## Computed net spin moment per atom and work function for sheets that contain oxygen

For 8 sheets that contain oxygen, the table gives the net spin moment per atom and work function. The calculations used PBE as implemented in VASP.

```
crystal    net moment per atom (μB)  work function (eV)
CrReO6                         0.03                 6.6
VO2                            0.22                 7.7
CdNiO2                         0.38                 4.6
CdNi3O4                        0.40                 4.5
Ca2FeClO3                      0.60                 4.8
VClO                           0.67                 5.3
VBrO                           0.67                 5.0
V3CrCl4O4                      0.75                 5.4
```

We find no clear link between the net spin moment per atom and the work function here. The net spin moment per atom ranges from 0.03 μB for CrReO6 to 0.75 μB for V3CrCl4O4.